## Calculated maximum gap near the Fermi level and defect formation energy of oxygen vacancies

Calculations with PBEsol in GPAW give the maximum gap near the Fermi level and defect formation energy of the 8 oxygen vacancies listed here.

| crystal | crystal structure | defect | max. gap near the Fermi level (eV) | defect formation energy (eV) |
|---|---|---|---|---|
| AlInO3 | R32 | O vacancy (next to 2 Al), cell of 39 atoms | 1.511 | 5.26 |
| HfSiGe2O8 | Cmmm | O vacancy (next to 1 Ge, 1 Hf and 1 Si), cell of 23 atoms | 2.564 | 4.54 |
| MgMoH2O5 | P-1 | O vacancy (site 3 of 5), cell of 35 atoms | 2.745 | 5.29 |
| Al2O3 | C2/m | O vacancy (site 2 of 3), cell of 29 atoms | 3.580 | 1.11 |
| TiO2 | I4_1/amd | O vacancy, cell of 29 atoms | 2.529 | 5.03 |
| ZrTi3O8 | Pm | O vacancy (site 6 of 8), cell of 23 atoms | 2.649 | 6.19 |
| Ta2O5 | Cmmm | O vacancy (site 1 of 3), cell of 27 atoms | 1.582 | 1.92 |
| Mg3Zn2O5 | C2/m | O vacancy (next to 5 Mg and 1 Zn), cell of 29 atoms | 2.201 | 5.96 |

No consistent pattern links the maximum gap near the Fermi level to the defect formation energy in these data. Of the crystals in the table, the O vacancy in Al2O3 has the largest maximum gap near the Fermi level at 3.580 eV, and the O vacancy in AlInO3 has the smallest, at 1.511 eV.

Each defect is neutral, and its energy is given for exchange of atoms with the pure elements.